## Crystals of space group Pnma that contain oxygen and their calculated band gap and net spin moment per atom

This table gives the band gap and net spin moment per atom of 7 crystals of space group Pnma that contain oxygen, as obtained from r2SCAN calculations carried out in VASP 6.6.1. All structures were taken from an earlier relaxation with PBEsol. No calculation is needed for the mean atomic mass, which follows from the formula.

| crystal | band gap (eV) | net moment per atom (μB) | mean atomic mass (u) |
|---|---|---|---|
| LiMnPO4 | 3.147 | 0.714 | 22.41 |
| LiFePO4 | 1.115 | 0.571 | 22.54 |
| VAlO3 | 0.968 | 0.400 | 25.18 |
| VO2 | 0.000 | 0.333 | 27.65 |
| CrNiO4 | 1.002 | 0.333 | 29.11 |
| YVO3 | 0.000 | 0.400 | 37.57 |
| GdScO3 | 4.436 | 1.400 | 50.04 |

The mean net spin moment per atom is 0.378 μB for the 3 crystals that contain vanadium and 0.754 μB for all other entries. Looking down the table, one sees that the band gap mostly follows the net spin moment per atom: crystals with a larger net spin moment per atom usually have a larger band gap. A comparison of YVO3 with CrNiO4 runs against this tendency: YVO3 has a larger net spin moment per atom (0.400 μB against 0.333 μB), and yet its band gap, 0.000 eV, is smaller than the 1.002 eV of CrNiO4.